# Band gap, mean nearest-neighbour distance and effective electron mass for a set of crystals that contain carbon

Calculated values of the band gap, mean nearest-neighbour distance and effective electron mass follow for 11 crystals that contain carbon. The method is r2SCAN, and the program is VASP. The mean atomic mass is not a calculated result. It follows from the formula.

```
crystal            band gap (eV)  mean nearest-neighbour distance (Å)  electron mass (mₑ)  mean atomic mass (u)
Hf3Si5C8 (P-4)              0.80                                 1.95               0.503                 48.25
Al4SeCN2 (I-42m)            0.86                                 2.00               0.244                 28.37
Tl2CO3 (P6_3/mcm)           0.89                                 1.82               0.367                 78.13
Mg4CBr4 (I4/mmm)            1.48                                 2.58               0.171                 47.65
ZrSi7C8 (Pm)                1.68                                 1.90               0.456                 23.99
GeCS4 (I-4)                 2.18                                 1.90               0.938                 35.48
Cs2CO3 (P6_3/mcm)           3.80                                 1.91               0.589                 54.30
Rb2CO3 (P6_3/mcm)           4.50                                 1.84               0.496                 38.49
NaLi3C2O6 (C2/m)            5.05                                 1.55               0.789                 13.65
Si3CO8 (Fmm2)               6.01                                 1.50               0.629                 18.69
CO2 (P4_12_12)              7.36                                 1.37               0.917                 14.67
```

The largest effective electron mass belongs to GeCS4 (0.938 mₑ), the smallest effective electron mass to Mg4CBr4 (0.171 mₑ). A larger effective electron mass generally goes with a larger band gap. Hf3Si5C8 and Mg4CBr4 run against this tendency. Hf3Si5C8 has the larger effective electron mass, 0.503 mₑ against 0.171 mₑ, but its band gap, 0.80 eV, is smaller than the 1.48 eV of Mg4CBr4. With effective electron mass values of 0.503 mₑ and 0.496 mₑ, Hf3Si5C8 and Rb2CO3 are nearly alike in this respect, yet their band gap is 0.80 eV and 4.50 eV, respectively.